The table below gives the effective electron mass, bulk modulus and formation energy of 9 crystals of space group Cc, as calculated with PBE in the unnamed code.

| crystal | electron mass (mₑ) | bulk modulus (GPa) | formation energy (eV/atom) |
|---|---|---|---|
| ScBS2O | 1.9 | 83.6 | -1.7139 |
| ScBSO2 | 1.6 | 112.3 | -2.3260 |
| ZrTiN2O | 1.3 | 185.4 | -1.9475 |
| YAlGaN3 | 0.7 | 154.7 | -1.0743 |
| YGaInN3 | 0.3 | 129.6 | -0.5788 |
| BaSrIn2O5 | 0.3 | 92.8 | -2.0682 |
| Ga2Te2S | 0.2 | 25.4 | -0.4088 |
| Ge2SnN4 | 0.1 | 137.7 | 0.2112 |
| GaCuSeS | 0.1 | 67.2 | -0.5288 |

A tendency is apparent: the formation energy is mostly lower in those crystals where the effective electron mass is larger. The tendency does not hold for ScBS2O and BaSrIn2O5. With an effective electron mass of 1.9 mₑ, ScBS2O lies above BaSrIn2O5 at 0.3 mₑ, yet the formation energy of ScBS2O is higher, with -1.7139 eV/atom against -2.0682 eV/atom. The 4 crystals that contain oxygen have a mean effective electron mass of 1.3 mₑ, while the remaining crystals have a mean of 0.3 mₑ. Whether each of these crystals can actually be prepared is not established by such calculations. Some are known only as theoretical structures.